**A survey of crystals that contain molybdenum by calculated minimum direct gaps**

For 10 crystals that contain molybdenum, the minimum direct gaps listed here were calculated with PBE, using GPAW. Structural relaxation preceded these calculations and was done with PBEsol. The mean atomic mass in the table is not a result of the calculations but follows from the formula. Not all of these crystals are necessarily makeable, and calculations of this kind do not settle the question. Some exist only on paper.

| crystal | structure | minimum direct gap (eV) | mean atomic mass (u) |
|---|---|---|---|
| WMoO6 | P4mm | 0.21 | 47.0 |
| W3MoO12 | Pmm2 | 0.38 | 52.5 |
| W2MoO9 | P-3m1 | 0.55 | 50.6 |
| MoF3 | R-3c | 1.74 | 38.2 |
| HfMoO5 | C2 | 1.92 | 50.6 |
| Na2ZrMoO6 | R3 | 2.04 | 32.9 |
| CdMoSiO6 | P312 | 2.10 | 36.9 |
| CaMoO4 | I4_1/a | 3.33 | 33.3 |
| CsAlMo2O8 | P-3m1 | 3.64 | 40.0 |
| BeMoO4 | I-4 | 3.99 | 28.2 |

With 3.99 eV, BeMoO4 has the largest minimum direct gap in the table, and WMoO6 has the smallest, at 0.21 eV. In general, a higher mean atomic mass goes with a smaller minimum direct gap, though not in every case. For CsAlMo2O8, the mean atomic mass of 40.0 u exceeds the 32.9 u of Na2ZrMoO6, yet its minimum direct gap is larger, 3.64 eV against 2.04 eV, contrary to the trend. Among the 3 crystals that contain tungsten, the mean minimum direct gap is 0.38 eV, compared with 2.68 eV for the remaining ones.